Calculated gap between filled and empty levels and maximum atomic spin moment of point defects in crystals that contain strontium

The gap between filled and empty levels and maximum atomic spin moment of 13 point defects in crystals that contain strontium were calculated with GPAW 26.7.0 at the HSE06@PBE level and are collected in the table. All structures were relaxed with PBEsol before these calculations.

| crystal | crystal structure | defect | gap between filled and empty levels (eV) | max. spin moment of an atom (μB) |
|---|---|---|---|---|
| SrF2 | fluorite | F vacancy, cell of 23 atoms | 1.144 | 0.029 |
| SrLi4Se2I2 | P4/mmm | I vacancy (4-fold site), cell of 35 atoms | 0.669 | 0.021 |
| Sr2BBrN2 | R-3m | Sr vacancy, cell of 23 atoms | 1.024 | 0.162 |
| BaSrHf2O6 | Cmmm | 8.33% N | 1.887 | 0.249 |
| SrSi6N8 | Imm2 | 12.5% C | 1.656 | 0.211 |
| Sr2In2O5 | Ima2 | 5% P | 1.260 | 0.234 |
| Sr2NCl | R-3m | C-doped, +1% biaxial strain in the (0001) plane, cell of 28 atoms | 1.368 | 0.197 |
| Sr2H2BrCl | P4mm | H vacancy, cell of 23 atoms | 1.496 | 0.041 |
| SrCdF4 | R-3m | Ag-doped, cell of 24 atoms | 2.612 | 0.557 |
| SrB4S7 | Pmn2_1 | 3.57% As | 1.470 | 0.282 |
| Sr2CaTeO6 | P2_1/c | 4.17% N | 2.315 | 0.269 |
| SrSiN2 | P2_1/c | N vacancy (3-fold site), cell of 31 atoms | 0.903 | 0.056 |
| Sr2Zr7O16 | R-3 | H interstitial, cell of 26 atoms | 1.010 | 0.105 |

Of these crystals, Ag-doped SrCdF4 has the largest gap between filled and empty levels, at 2.612 eV, whilst the I vacancy in SrLi4Se2I2 has the smallest gap between filled and empty levels, at 0.669 eV. In most cases a crystal with a larger maximum atomic spin moment also has a larger gap between filled and empty levels. Compare the Sr vacancy in Sr2BBrN2 and the H vacancy in Sr2H2BrCl: 0.162 μB against 0.041 μB for the maximum atomic spin moment, but 1.024 eV against 1.496 eV for the gap between filled and empty levels, so the gap between filled and empty levels of the Sr vacancy in Sr2BBrN2 is smaller despite its larger maximum atomic spin moment. The tendency also fails for SrB4S7 with 3.57% As and BaSrHf2O6 with 8.33% N, where SrB4S7 with 3.57% As has the larger maximum atomic spin moment, at 0.282 μB against 0.249 μB, while its gap between filled and empty levels of 1.470 eV is smaller than the 1.887 eV of BaSrHf2O6 with 8.33% N.